## Computed values of mean nearest-neighbour distance and density for crystals of space group Pnma

For 7 crystals of space group Pnma, the mean nearest-neighbour distance and density were calculated with MACE-MPA-0, using MACE 0.3.16, and the results are collected in the following table. The mean atomic mass is included for reference. It is fixed by the formula and does not come from the calculations.

\begin{tabular}{lrrr}
\hline
crystal & mean atomic mass (u) & mean nearest-neighbour distance (Å) & density (g/cm³) \\
\hline
NbIrSi & 104.4 & 2.50 & 11.568 \\
SrInGe & 91.7 & 3.00 & 5.473 \\
K2Te & 68.6 & 3.51 & 2.762 \\
TaCuS3 & 68.1 & 2.30 & 5.483 \\
BaZrS3 & 64.9 & 2.68 & 4.244 \\
MgAgP & 54.4 & 2.59 & 5.091 \\
GaInO3 & 46.5 & 2.03 & 7.065 \\
\hline
\end{tabular}

The highest density in the table is found for NbIrSi, at 11.568 g/cm³, and the lowest density for K2Te, at 2.762 g/cm³. As a rule, though not without exceptions, the density is lower for those crystals whose mean nearest-neighbour distance is larger. The trend does not hold for NbIrSi and TaCuS3: although NbIrSi has the larger mean nearest-neighbour distance of the two (2.50 Å against 2.30 Å), its density of 11.568 g/cm³ is higher than the 5.483 g/cm³ of TaCuS3.